## Table of effective electron mass, density, mean nearest-neighbour distance and band gap for crystals that contain nitrogen

I used GPAW with PBE to calculate the effective electron mass, density, mean nearest-neighbour distance and band gap for 6 crystals that contain nitrogen. The table gives the values I obtained.

```
crystal    structure  electron mass (mₑ)  density (g/cm³)  mean nearest-neighbour distance (Å)  band gap (eV)
Zr3N4          Fd-3m               0.258            5.736                                 2.14          0.606
ScInN2         P-4m2               0.268            5.114                                 2.13          1.219
Sc2AlInN4         Cm               0.530            5.372                                 2.17          1.340
NaSbN2          R-3m               0.189            5.574                                 2.27          1.500
AlBN2            R3m               0.431            3.264                                 1.65          3.175
ScAlN2           R3m               1.773            3.283                                 1.96          3.000
```

The band gap ranges from 0.606 eV for Zr3N4 to 3.175 eV for AlBN2. The density and the band gap mostly move in opposite directions: when the density is higher, the band gap is usually smaller. An example that breaks the pattern is NaSbN2 compared with ScInN2. Its density (5.574 g/cm³) is higher than that of ScInN2 (5.114 g/cm³), and still its band gap (1.500 eV) is larger than the 1.219 eV of ScInN2. If I only take the 3 crystals that contain aluminium, the mean band gap is 2.505 eV. The other crystals give a mean of 1.108 eV.